# Density, formation energy, shear modulus and transverse speed of sound in crystals of space group P-42m

Listed here are 9 crystals of space group P-42m with their density, formation energy, shear modulus and transverse speed of sound, as calculated with PET-OMAD-S in UPET 0.3.1.

```
crystal,density (g/cm³),formation energy (eV/atom),shear modulus (GPa),transverse speed of sound (km/s)
AlGa2InSb4,5.3,-0.099,26,2.204
Ga2In2Sb3P,5.5,-0.104,23,2.043
Al6GaBAs8,4.0,-0.304,42,3.238
Ag2HgI4,6.0,-0.375,5,0.907
Al2CdTe4,5.1,-0.390,15,1.742
Ga3InTl4Se8,7.1,-0.520,14,1.417
Al2GaInN4,5.2,-0.848,87,4.111
Li2VCuS4,2.3,-0.948,7,1.780
Li2HgI4,4.9,-0.949,4,0.960
```

I find the highest transverse speed of sound for Al2GaInN4 and the lowest for Ag2HgI4, at 4.111 km/s and 0.907 km/s respectively. A higher transverse speed of sound mostly goes with a higher shear modulus in this table.

Compare Li2VCuS4 and Al2CdTe4. Although the transverse speed of sound of Li2VCuS4 (1.780 km/s) is higher than that of Al2CdTe4 (1.742 km/s), the shear modulus of Li2VCuS4 (7 GPa) is lower than that of Al2CdTe4 (15 GPa). A mean transverse speed of sound of 2.824 km/s for the 4 crystals that contain aluminium stands against a mean of 1.421 km/s for all others.